Calculated Drude plasma energy, Young's modulus and product of resistivity and mean free path for crystals that contain ruthenium

Values of Drude plasma energy, Young's modulus and product of resistivity and mean free path for 14 crystals that contain ruthenium. They were calculated in the unnamed plane-wave code with PBEsol.

| crystal | structure | Drude plasma energy (eV) | Young's modulus (GPa) | resistivity × mean free path (×10⁻¹⁶ Ω m²) |
|---|---|---|---|---|
| TiGaAgRu | I-4m2 | 4.5 | 96.7 | 11.2 |
| TiCu4Ru | F-43m | 2.5 | 149.8 | 15.3 |
| AlCu2Ru | F-43m | 4.7 | 162.1 | 13.2 |
| AlCuRu | I4mm | 4.8 | 180.3 | 7.6 |
| Ti3AlRu2 | P4/mmm | 2.8 | 208.7 | 17.9 |
| NiAgRu2 | P4/mmm | 6.4 | 232.5 | 5.4 |
| NbAlPtRu | P4mm | 5.2 | 237.4 | 8.9 |
| TiRu2Ge | P4/mmm | 3.5 | 255.2 | 22.2 |
| AlRu2Mo | Heusler | 3.8 | 257.4 | 10.6 |
| AlRu2Si | P4/mmm | 6.6 | 331.1 | 9.2 |
| NbCo2Ru | P4/mmm | 5.4 | 351.3 | 6.4 |
| NiIrRu2 | P3m1 | 6.7 | 396.9 | 6.0 |
| PtRhRu2 | P4mm | 8.2 | 456.2 | 4.6 |
| RhRu2 | CdI2 type | 8.8 | 505.6 | 4.3 |

Young's modulus and Drude plasma energy tend to rise together. Where the Young's modulus is higher, the Drude plasma energy is mostly higher. Compare TiRu2Ge with AlCuRu. TiRu2Ge has the higher Young's modulus (255.2 GPa against 180.3 GPa), but its Drude plasma energy is lower (3.5 eV against 4.8 eV). Ti3AlRu2 and TiGaAgRu do not follow the trend either. The Young's modulus of Ti3AlRu2 (208.7 GPa) is higher than that of TiGaAgRu (96.7 GPa), but the Drude plasma energy of Ti3AlRu2 (2.8 eV) is lower than the Drude plasma energy of TiGaAgRu (4.5 eV). Mean Young's modulus: 164.1 GPa for the 3 crystals that contain copper, 302.6 GPa for the rest. The highest Young's modulus is that of RhRu2, at 505.6 GPa. The lowest Young's modulus is that of TiGaAgRu, at 96.7 GPa.